Mean nearest-neighbour distance and density of crystals that contain bismuth

Below are mean nearest-neighbour distance and density for 13 crystals that contain bismuth. The values come from PBEsol calculations run in SIESTA. Unlike the other columns, the mean atomic mass needs no calculation. The formula fixes it.

```
crystal        structure  mean atomic mass (u)  mean nearest-neighbour distance (Å)  density (g/cm³)
Li2NbBiO6             R3                 41.18                                 1.98              6.1
BiFeO3               R3c                 62.56                                 2.03              8.6
ScPb2BiO6           Amm2                 76.43                                 2.15              8.5
BaSrScBiO6            R3                 57.49                                 2.19              6.6
BiHF2             P4/mmm                 62.00                                 2.21              4.6
Ni6Sn2BiSb          Pmm2                 92.03                                 2.48              9.8
MnRhBiAs            P3m1                110.44                                 2.58              9.6
Ga2InBi2P           P3m1                117.20                                 2.61              6.5
Na3Bi2PS6          P-3m1                 59.19                                 2.77              4.5
In2Au2Bi            P3m1                166.51                                 2.89             11.4
Ca3BiAs            Pm-3m                 80.83                                 2.95              4.1
LiLaBi2           P4/nmm                140.95                                 3.07              8.5
CaHgBi      half-Heusler                149.88                                 3.09              8.2
```

Sorting by mean nearest-neighbour distance brings out a trend. A larger mean nearest-neighbour distance generally means a higher mean atomic mass. Na3Bi2PS6 and ScPb2BiO6 go against this. Na3Bi2PS6 has the larger mean nearest-neighbour distance (2.77 Å against 2.15 Å), yet its mean atomic mass is lower: 59.19 u against 76.43 u. The mean nearest-neighbour distance ranges from 1.98 Å for Li2NbBiO6 to 3.09 Å for CaHgBi.

Such calculations leave open whether all of these crystals can be made. Some of them exist only on paper.